Data on mean nearest-neighbour distance and surface energy for films with (110) faces

Listed below are 11 films with (110) faces with their mean nearest-neighbour distance and surface energy, all calculated with PET-MAD-S 1.6 in UPET 0.3.1.

| crystal | crystal structure | film | mean nearest-neighbour distance (Å) | surface energy (J/m²) |
|---|---|---|---|---|
| GaAlN2(110) | P4/mmm | 6.2 Å | 2.032 | 1.3 |
| GaP(110) | zinc blende | 3.8 Å | 2.289 | 0.7 |
| InCuSe2(110) | I-42d | 10.2 Å | 2.430 | 0.4 |
| CdS(110) | zinc blende | 8.2 Å | 2.480 | 0.4 |
| TiTaRe2(110) | Heusler | 4.5 Å | 2.584 | 3.2 |
| W(110) | bcc | 4.5 Å | 2.611 | 3.5 |
| YRh(110) | CsCl type | 4.8 Å | 2.732 | 1.3 |
| MgAlAg2(110) | Heusler | 6.9 Å | 2.763 | 0.9 |
| Ti4Al5Ag(110) | P4/mmm | 6.0 Å | 2.773 | 1.7 |
| GeSnTe2(110) | P4/mmm | 9.2 Å | 2.991 | 0.3 |
| Ac(110) | fcc | 5.9 Å | 3.919 | 0.7 |

At 3.5 J/m², the surface energy of W(110) is the highest listed. GeSnTe2(110) sits at the other end with 0.3 J/m². Sorted by mean nearest-neighbour distance, the crystals fall in no recognizable order of surface energy.